Here we collect calculated densities of states near the Fermi level for 19 crystals of space group P3m1. The calculations used LDA and were run in GPAW 26.7.0. Structural relaxation was done beforehand with PBEsol. Keep in mind that the mean atomic mass is taken from the formula and is not an outcome of the calculations.

| crystal | mean atomic mass (u) | DOS within 0.2 eV of the Fermi level (states/eV per atom) |
|---|---|---|
| Si7Sn | 39 | 0.101 |
| HgSnPbSe3 | 127 | 0.148 |
| Zr2HfC2N | 66 | 0.172 |
| GaInSbN | 80 | 0.217 |
| GePb5C4 | 116 | 0.222 |
| Ga3Sb2N | 78 | 0.245 |
| TiCoNiSi6 | 37 | 0.256 |
| Hf2NbCN2 | 82 | 0.292 |
| In4Cu3Au | 106 | 0.356 |
| Pd3Pt2Si3Ge2 | 94 | 0.384 |
| TaSi2C3 | 46 | 0.416 |
| VSiC2 | 26 | 0.435 |
| InNiAuSn | 122 | 0.503 |
| TiCr3Al2C2 | 35 | 0.604 |
| Ti3AlN4 | 28 | 0.620 |
| AlCo | 43 | 0.887 |
| NiWMo | 113 | 1.060 |
| Fe2PdPt | 103 | 1.091 |
| Co7Rh3 | 72 | 1.134 |

Looking at the density of states near the Fermi level column, the largest value is 1.134 states/eV per atom for Co7Rh3 and the smallest is 0.101 states/eV per atom for Si7Sn. The density of states near the Fermi level and the mean atomic mass do not appear to be related in any clear way for these crystals.